In this example, 6 crystals of the Cu3Au type that contain copper are compared. Their density and lattice parameter a were calculated with CHGNet 0.3.0, using the chgnet package. No calculation is needed for the mean atomic mass, since it follows from the formula of each crystal.

```
crystal,mean atomic mass (u),density (g/cm³),a (Å)
CuAu3,164,16.3,4.0533
Cu3Au,97,12.0,3.7725
Cu3Pt,96,12.3,3.7299
Cu3Pd,74,9.6,3.7128
NiCu3,62,9.0,3.5802
Ni3Cu,60,9.0,3.5301
```

The lattice parameter a ranges from 3.5301 Å for Ni3Cu to 4.0533 Å for CuAu3. It can be checked that the ranking by mean atomic mass and the ranking by lattice parameter a agree for all crystals in the table.